The table lists the mean nearest-neighbour distance and density of 11 crystals that contain indium, calculated with HSE06 in the unnamed plane-wave code. The mean atomic mass is fixed by the formula of each crystal.

```
crystal,mean nearest-neighbour distance (Å),density (g/cm³),mean atomic mass (u)
InAu (NiAs type),2.842,11.5,156
HfInCu2 (Heusler),2.766,10.7,105
InAg3 (I4/mmm),2.973,9.7,110
Co3InN (Pm-3m),2.064,9.2,61
YInCu2 (Heusler),2.876,7.5,83
InAgSeS (R-3m),2.731,6.5,83
YInO3 (R3c),2.150,6.2,50
AlInSe2 (P4/mmm),2.818,5.5,75
In2S3 (R-3c),2.561,4.9,65
Ba2Al3InO8 (P3),1.924,4.5,43
Sc3InN4 (P-43m),2.109,4.3,38
```

The values of density span from 11.5 g/cm³ for InAu down to 4.3 g/cm³ for Sc3InN4. A higher density mostly goes with a higher mean atomic mass in this table. Co3InN and InAgSeS are one exception to this tendency: Co3InN has the higher density (9.2 g/cm³ against 6.5 g/cm³), yet its mean atomic mass is lower (61 u against 83 u). InAgSeS and Co3InN differ in both mean atomic mass and volume per atom. InAgSeS has the heavier atoms. Its volume per atom, 21.36 Å³ against 11.09 Å³, is also larger. The volume difference is the larger effect, so InAgSeS is the less dense crystal. YInO3 and In2S3 also depart from the tendency. Although YInO3 has the higher density of the two (6.2 g/cm³ against 4.9 g/cm³), its mean atomic mass of 50 u is lower than the 65 u found for In2S3. The lower density of In2S3 does not come from lighter atoms, since its atoms are the heavier ones. It comes from the room they take up. The volume per atom is 22.13 Å³ for In2S3 and 13.53 Å³ for YInO3. Since density is mass over volume per atom, this settles the comparison.